# Silicon-doped crystals: calculated distance to the site's neighbours and maximum gap near the Fermi level

The table below lists the distance to the site's neighbours and maximum gap near the Fermi level of 12 silicon-doped crystals, calculated with LDA in VASP.

| crystal | crystal structure | defect | mean distance to neighbours (Å) | max. gap near the Fermi level (eV) |
|---|---|---|---|---|
| BN | – | Si-doped, sheet, cell of 32 atoms | 1.7030 | 1.8 |
| C | diamond | Si-doped, cell of 54 atoms | 1.7191 | 3.8 |
| GaInN2 | P3m1 | Si-doped, cell of 36 atoms | 1.7764 | 0.7 |
| InAlN2 | P3m1 | Si-doped, cell of 36 atoms | 1.8127 | 0.9 |
| AlInO3 | R3c | Si-doped, cell of 40 atoms | 1.8209 | 2.4 |
| B3SbAs2 | P3m1 | Si-doped, cell of 24 atoms | 2.0483 | 0.6 |
| Ga4AsP3 | P-4m2 | Si-doped, cell of 32 atoms | 2.2701 | 0.9 |
| InP | wurtzite | Si-doped, cell of 36 atoms | 2.2940 | 0.6 |
| GaAlP2 | P3m1 | Si-doped, cell of 36 atoms | 2.3647 | 1.0 |
| Al3GaSb4 | P-4m2 | Si-doped, cell of 32 atoms | 2.4254 | 0.8 |
| GaAlSb2 | R3m | Si-doped, cell of 28 atoms | 2.6233 | 0.2 |
| Al5GaSb6 | P3m1 | Si-doped, cell of 36 atoms | 2.6336 | 0.5 |

Where distance to the site's neighbours is larger, maximum gap near the Fermi level is usually smaller. Compare Si-doped GaAlP2 with Si-doped GaInN2. The distance to the site's neighbours of Si-doped GaAlP2 is larger (2.3647 Å against 1.7764 Å), yet its maximum gap near the Fermi level (1.0 eV) is larger than that of Si-doped GaInN2 (0.7 eV). With a distance to the site's neighbours of 1.8127 Å for Si-doped InAlN2 and 1.8209 Å for Si-doped AlInO3, the two are close in distance to the site's neighbours. Their maximum gaps near the Fermi level, 0.9 eV and 2.4 eV, are not. Averaged over the 3 crystals that contain nitrogen, the distance to the site's neighbours is 1.7640 Å, against 2.2444 Å for the rest. Distance to the site's neighbours ranges from 1.7030 Å for Si-doped BN up to 2.6336 Å for Si-doped Al5GaSb6.